For 7 crystals of four elements, PET-OMat-S calculations in UPET 0.3.1 yield the density, volume per atom and formation energy shown in the table.

| crystal | density (g/cm³) | volume per atom (Å³) | formation energy (eV/atom) |
|---|---|---|---|
| MgZnHg2S4 (P3m1) | 5.31 | 24.2 | -0.595 |
| Na2H2NCl (Pm) | 1.92 | 14.0 | -0.584 |
| SiGe2PbS5 (Cm) | 4.33 | 23.0 | -0.276 |
| Ac4CuHgGe2 (R-3m) | 9.14 | 29.9 | -0.438 |
| Cu2HgSnSe4 (I-42m) | 6.21 | 25.5 | -0.272 |
| Li2AsH2Cl (Pmm2) | 2.12 | 16.5 | -0.670 |
| Si2Ge2SnC (I-4m2) | 4.73 | 19.4 | 0.395 |

Ac4CuHgGe2 tops the table in density with 9.14 g/cm³. Na2H2NCl sits at the bottom with 1.92 g/cm³. The density and the volume per atom mostly increase together across the table. The trend fails for Si2Ge2SnC against SiGe2PbS5: Si2Ge2SnC leads in density (4.73 g/cm³ against 4.33 g/cm³), but its volume per atom is smaller (19.4 Å³ against 23.0 Å³). We compute density as mean atomic mass over volume per atom. For mass in u and volume in Å³, the factor 1.6605 converts the result to g/cm³. Crystals that contain mercury, 3 in all, average 6.89 g/cm³ in density, against 3.28 g/cm³ for the remainder.